For each of 8 crystals that contain bismuth, the bulk modulus and shear modulus were calculated with SevenNet-0, using SevenNet, and are entered in the table.

| crystal | bulk modulus (GPa) | shear modulus (GPa) |
|---|---|---|
| AlB2BiO6 (C2) | 26.25 | 15.45 |
| Mg3Bi2 (P-3m1) | 28.57 | 9.62 |
| Ba2Pd4BiAs3 (I4mm) | 34.82 | 10.59 |
| Mg6BiSbAs2 (Fmm2) | 39.46 | 17.21 |
| LiBiO3 (R-3) | 61.05 | 15.24 |
| La2PdPtBi2 (R3m) | 69.68 | 23.44 |
| Bi2SeO2 (I4/mmm) | 76.25 | 24.37 |
| CuBiO3 (R-3c) | 92.05 | 31.56 |

In crystals whose shear modulus is higher, the bulk modulus is mostly higher. The trend fails for AlB2BiO6 and Ba2Pd4BiAs3. Although the shear modulus of AlB2BiO6 is higher (15.45 GPa, against 10.59 GPa), its bulk modulus is lower, at 26.25 GPa against 34.82 GPa.